This table covers 10 crystals of space group R-3m that contain silicon. For each of them it gives the volume per atom, density of states near the Fermi level and Fermi velocity. The values come from PBEsol calculations run in SIESTA.

| crystal | volume per atom (Å³) | DOS within 0.2 eV of the Fermi level (states/eV per atom) | mean Fermi velocity (×10⁵ m/s) |
|---|---|---|---|
| CdSiN2 | 15.09 | 0.209 | 2.51 |
| SiSn | 27.19 | 0.233 | 4.56 |
| CdSi2 | 19.96 | 0.274 | 11.50 |
| MgSiP2 | 16.59 | 0.378 | 5.79 |
| MgSiAs2 | 18.97 | 0.410 | 6.44 |
| TiTaSi2 | 16.30 | 0.599 | 4.10 |
| TaNbSi2 | 16.65 | 0.628 | 5.05 |
| LaNi2Si | 16.98 | 0.711 | 4.22 |
| TaWSi2 | 16.06 | 0.734 | 4.70 |
| TaMoSi2 | 15.97 | 0.895 | 3.77 |

No crystal in the table exceeds the volume per atom of SiSn, which is 27.19 Å³. None falls below that of CdSiN2, which is 15.09 Å³. In most pairs of crystals, the one with the higher Fermi velocity also has the larger volume per atom. Compare MgSiP2 with SiSn. MgSiP2 has the higher Fermi velocity of the two, 5.79 ×10⁵ m/s against 4.56 ×10⁵ m/s. Its volume per atom is still smaller, 16.59 Å³ against 27.19 Å³. This pair is an exception.